Take 10 crystals of space group P4/mmm. Their density of states near the Fermi level and density were worked out with r2SCAN in VASP, and that is what the table shows.

```
crystal	DOS within 0.2 eV of the Fermi level (states/eV per atom)	density (g/cm³)
HfWN2	0.50	14.98
TiNbAl2Ru4	0.61	8.74
BiSb	0.55	8.54
KRu2BiO6	0.44	7.51
BaGa2SnO6	0.30	7.03
LaGa5Co	0.32	7.02
VRuSi2	0.77	6.89
LuAl2GaO6	0.23	6.80
Zn4Se3S	0.23	6.04
Al3NiCu2	0.20	5.92
```

Looking across the table, a higher density tends to come with a higher density of states near the Fermi level. Compare HfWN2 with VRuSi2. The density is higher for HfWN2 (14.98 g/cm³ against 6.89 g/cm³), but the density of states near the Fermi level of HfWN2 is lower (0.50 states/eV per atom against 0.77 states/eV per atom). For LaGa5Co and VRuSi2 the density barely differs (7.02 g/cm³, 6.89 g/cm³), whereas the density of states near the Fermi level clearly does (0.32 states/eV per atom, 0.77 states/eV per atom). HfWN2 comes out with the highest density in the table, 14.98 g/cm³, while Al3NiCu2 has the lowest, 5.92 g/cm³.